### Exercise: comparing surface energy and net spin moment per atom across films with (110) faces

We start from a table of 12 films with (110) faces. For each one it gives the surface energy and net spin moment per atom, as calculated with PBEsol in VASP 6.6.1.

| crystal | crystal structure | film | surface energy (J/m²) | net moment per atom (μB) |
|---|---|---|---|---|
| V2MnFe(110) | P4/mmm | 6.0 Å | 3.1 | 0.172 |
| Co4Rh(110) | I4/m | 4.0 Å | 2.9 | 1.644 |
| Ni(110) | fcc | 11.0 Å | 2.7 | 0.644 |
| MnAlFe2(110) | Heusler | 4.0 Å | 2.7 | 0.751 |
| TaMn2Al(110) | Heusler | 4.2 Å | 2.6 | 0.806 |
| MnFeCoNi(110) | Pmm2 | 4.0 Å | 2.6 | 2.181 |
| MnCo3(110) | P4/mmm | 5.9 Å | 2.6 | 2.111 |
| Fe2CoPd(110) | P4/mmm | 7.6 Å | 2.4 | 1.946 |
| TiMnRhGe(110) | F-43m | 10.5 Å | 2.2 | 0.245 |
| GdN(110) | rock salt | 8.7 Å | 2.2 | 3.499 |
| GdYN2(110) | P4/mmm | 7.3 Å | 1.1 | 1.749 |
| Ca2Ti2MnO8(110) | C2/m | 15.6 Å | 1.0 | 0.231 |

Looking down the surface energy column, the largest value belongs to V2MnFe(110) (3.1 J/m²) and the smallest to Ca2Ti2MnO8(110) (1.0 J/m²). If we sort the crystals by surface energy, the net spin moment per atom goes up and down without a clear pattern.